**Calculated degree of spin polarisation near the Fermi level, transverse speed of sound, density of states near the Fermi level and maximum atomic spin moment of crystals that contain iron**

For 16 crystals that contain iron I calculated the degree of spin polarisation near the Fermi level, transverse speed of sound, density of states near the Fermi level and maximum atomic spin moment with PBE, using VASP, and the following table sets out the results.

| crystal | structure | degree of spin polarisation (%) | transverse speed of sound (km/s) | DOS within 0.2 eV of the Fermi level (states/eV per atom) | max. spin moment of an atom (μB) |
|---|---|---|---|---|---|
| TaFe3 | Fm-3m | 11 | 2.721 | 0.49 | 2.59 |
| FeNiPtMo | P4mm | 33 | 2.951 | 0.84 | 2.84 |
| TiFeP | half-Heusler | 46 | 3.574 | 1.28 | 0.63 |
| FeCu3 | P4/mmm | 49 | 2.515 | 0.63 | 2.61 |
| MnFe | CsCl type | 51 | 3.413 | 1.19 | 1.64 |
| MgFeCo2 | Heusler | 52 | 3.115 | 0.76 | 2.62 |
| Fe3Ge | Cu3Au type | 54 | 2.893 | 0.74 | 2.18 |
| Fe3Pd2Pt | P4/mmm | 55 | 2.681 | 0.67 | 2.97 |
| Fe3Co2Pt | P4/mmm | 57 | 2.767 | 0.74 | 2.86 |
| FeRu2Sn | Heusler | 58 | 2.915 | 0.56 | 3.11 |
| FeNi2Pt | Pmmm | 61 | 2.488 | 1.07 | 2.91 |
| FeCo4 | I4/mmm | 66 | 3.120 | 0.95 | 2.58 |
| YFeO3 | cubic perovskite | 68 | 3.386 | 0.51 | 2.38 |
| FeSe | wurtzite | 72 | 1.454 | 1.91 | 3.17 |
| FeSe | rock salt | 75 | 2.465 | 1.92 | 3.01 |
| FeRh | CsCl type | 80 | 2.824 | 1.02 | 3.17 |

Where the transverse speed of sound is higher, the maximum atomic spin moment is mostly smaller. Compare FeRu2Sn and FeCu3. The transverse speed of sound is 2.915 km/s for FeRu2Sn and 2.515 km/s for FeCu3, the maximum atomic spin moment 3.11 μB and 2.61 μB. Here the crystal with the higher transverse speed of sound has the larger maximum atomic spin moment, contrary to the trend. FeRh and FeNi2Pt break the tendency too. I get a higher transverse speed of sound for FeRh (2.824 km/s, compared with 2.488 km/s for FeNi2Pt), but the maximum atomic spin moment of FeRh is larger, at 3.17 μB compared with 2.91 μB.